The values below are band gaps of 13 crystals that contain molybdenum, computed with PBEsol as implemented in Quantum ESPRESSO. Before these calculations, all structures had been relaxed with PBE+D3(BJ). Mean atomic masses are taken from the formulas, while all other values are calculated.

```
crystal   structure  mean atomic mass (u)  band gap (eV)
WMoS4         P-6m2                 68.01          0.756
WMo3S8        P-6m2                 60.68          0.723
MoS2            R3m                 53.36          0.714
MoSe2      P6_3/mmc                 84.63          0.696
WMoSe2S2      P-6m2                 83.64          0.581
MoTeSe        P-6m2                100.84          0.552
Mo4Se3S5       P3m1                 65.08          0.266
MoSnSe3S       P3m1                 80.61          0.000
WMoTe2S2      P-6m2                 99.85          0.000
VMoS4         P-6m2                 45.86          0.000
NbMoS4        P-6m2                 52.85          0.000
ReMoSe4       P-6m2                 99.67          0.000
TiMoS4           Cm                 45.34          0.000
```

The data give no sign of a clear connection between band gap and mean atomic mass.

PBEsol usually underestimates band gaps compared with measurement.